Effective hole mass and minimum direct gap of crystals that contain zinc

Listed below are 12 crystals that contain zinc with their effective hole mass and minimum direct gap, as calculated with PBEsol+U in VASP. Structural relaxation had been carried out earlier with a different method, PBEsol. Unlike the other columns, the mean atomic mass was derived from the formula rather than calculated.

```
crystal               hole mass (mₑ)  mean atomic mass (u)  minimum direct gap (eV)
Zn2AlGa3O8 (R-3m)                2.1                  35.4                    3.080
TiZnO3 (Imma)                    1.1                  32.2                    2.532
Zn7Se2S5 (I-4m2)                 0.4                  55.4                    2.150
Mg3Zn2CdSe3S3 (P31m)             0.4                  54.1                    1.923
MgZn2CdS4 (P3m1)                 0.6                  49.5                    1.764
Zn2AlIn3O8 (R-3m)                1.4                  45.0                    1.718
Zn5Te4Se (I-4)                   0.2                  91.6                    1.403
ZnCd3SeS3 (R3m)                  0.3                  72.2                    1.114
Zn5Te3Se2 (R3m)                  0.3                  86.8                    0.849
Zn4Te2SeS (Amm2)                 0.2                  78.5                    0.848
Zn2Sn2AsP3 (C2)                  0.1                  67.0                    0.743
MgZnHgTe3 (Imm2)                 0.2                 112.2                    0.735
```

Zn2AlGa3O8 showed the largest effective hole mass in the table (2.1 mₑ), while the smallest effective hole mass, 0.1 mₑ, was found for Zn2Sn2AsP3. Crystals with a larger effective hole mass tended to have a larger minimum direct gap as well. An exception was Zn2AlIn3O8: its effective hole mass of 1.4 mₑ was larger than the 0.4 mₑ of Zn7Se2S5, yet its minimum direct gap, 1.718 eV, was smaller than that of Zn7Se2S5, 2.150 eV. The 3 crystals that contain oxygen had a mean effective hole mass of 1.5 mₑ, the others a mean of 0.3 mₑ.